For 17 films with (001) faces the work function and density of states near the Fermi level were computed with PBE, using VASP 6.6.1, and the results are listed below. All structures used here come from an earlier relaxation with PBEsol.

| crystal | crystal structure | film | work function (eV) | DOS within 0.2 eV of the Fermi level (states/eV per atom) |
|---|---|---|---|---|
| AlW2(001) | Fmmm | 13.1 Å | 5.53 | 0.83 |
| Pd4Se(001) | P-42_1c | 5.6 Å | 4.87 | 0.82 |
| MoP4(001) | C2/c | 8.1 Å | 4.79 | 0.37 |
| CuSe2(001) | Pa-3 | 9.1 Å | 5.03 | 0.67 |
| HfTa2Si6(001) | C222 | 6.6 Å | 4.11 | 0.94 |
| Ti3Sn(001) | Cmcm | 7.0 Å | 4.22 | 1.82 |
| W2Mo5(001) | C2/m | 10.3 Å | 3.95 | 0.87 |
| WMo2(001) | Fmmm | 13.3 Å | 4.54 | 0.77 |
| TiSi(001) | Pnma | 7.4 Å | 4.06 | 1.04 |
| Al4Cu(001) | I4/m | 3.9 Å | 4.32 | 0.82 |
| ScGe(001) | Cmcm | 11.2 Å | 3.67 | 0.55 |
| WGe2(001) | I4/mmm | 16.4 Å | 4.49 | 0.62 |
| HfTi2N3(001) | Immm | 9.2 Å | 3.24 | 0.35 |
| Si3Sn(001) | Pmma | 11.4 Å, H-capped | 3.87 | 0.05 |
| BaNi2As2(001) | C2/m | 7.8 Å | 4.04 | 0.59 |
| TiSiGe(001) | C2/c | 6.5 Å | 3.94 | 0.97 |
| PtRu2(001) | Immm | 12.2 Å | 4.30 | 1.38 |

In this table there is no clear relation between the work function and the density of states near the Fermi level. Si3Sn(001) and TiSiGe(001) almost match in work function (3.87 eV, 3.94 eV), and still the density of states near the Fermi level separates them clearly (0.05 states/eV per atom, 0.97 states/eV per atom). At the top end of the density of states near the Fermi level column sits Ti3Sn(001) with 1.82 states/eV per atom. At the bottom end sits Si3Sn(001) with 0.05 states/eV per atom.